## Tabulated shear modulus, density and elastic constant C33 of crystals that contain oxygen

This table collects the shear modulus, density and elastic constant C33 of 8 crystals that contain oxygen. Each value was calculated in SevenNet 0.13.0 with SevenNet-l3i5+D3(BJ).

| crystal | shear modulus (GPa) | density (g/cm³) | C33 (GPa) |
|---|---|---|---|
| Hf2SiGeO8 (I-4m2) | 93.98 | 7.2 | 458 |
| Mg3Zn2O5 (R-3m) | 86.09 | 4.9 | 293 |
| LaSc2AlO6 (R3) | 79.07 | 5.1 | 239 |
| ZrTiZn2O6 (R3) | 62.78 | 5.5 | 236 |
| Na2TaNbO6 (R3) | 54.27 | 5.7 | 187 |
| Ga2InCuO4 (P-6m2) | 51.33 | 6.6 | 413 |
| Cs2CdS2O6 (R-3m) | 16.28 | 4.5 | 30 |
| KCdHCO3 (P-6m2) | 15.10 | 3.7 | 103 |

Among these crystals, Hf2SiGeO8 has the highest density, at 7.2 g/cm³, and KCdHCO3 the lowest, at 3.7 g/cm³. For most pairs of crystals, the one with the higher elastic constant C33 also has the higher density. The comparison of Mg3Zn2O5 with Na2TaNbO6 departs from the trend: the elastic constant C33 is 293 GPa for Mg3Zn2O5 and 187 GPa for Na2TaNbO6, but the density is 4.9 g/cm³ and 5.7 g/cm³, so Mg3Zn2O5 has the lower value.